This table holds calculated transverse speed of sound, Poisson's ratio and lattice parameter a for 11 crystals with the rock-salt structure. The calculations used PET-OMAD-S and were run in UPET 0.3.1. Unlike the other columns, the mean atomic mass follows from the formula alone and needs no calculation.

\begin{tabular}{lrrrr}
\hline
crystal & transverse speed of sound (km/s) & Poisson's ratio & mean atomic mass (u) & a (Å) \\
\hline
PbTe & 1.5 & 0.285 & 167.40 & 6.441 \\
CsH & 1.3 & 0.213 & 66.96 & 6.253 \\
InTe & 1.6 & 0.333 & 121.21 & 6.147 \\
CdTe & 1.7 & 0.316 & 120.00 & 5.994 \\
CdSe & 2.1 & 0.301 & 95.69 & 5.630 \\
CdS & 2.4 & 0.299 & 72.23 & 5.404 \\
LuS & 1.9 & 0.377 & 103.52 & 5.314 \\
HfB & 3.1 & 0.248 & 94.65 & 4.794 \\
CaO & 4.7 & 0.218 & 28.04 & 4.766 \\
CdO & 2.4 & 0.342 & 64.20 & 4.698 \\
NiS & 2.7 & 0.373 & 45.38 & 4.648 \\
\hline
\end{tabular}

Crystals with a higher transverse speed of sound mostly have a smaller lattice parameter a. HfB does not follow this: its transverse speed of sound is higher than that of CdO (3.1 km/s against 2.4 km/s), yet its lattice parameter a is larger (4.794 Å against 4.698 Å). At the top of the transverse speed of sound range is CaO with 4.7 km/s, and at the bottom is CsH with 1.3 km/s.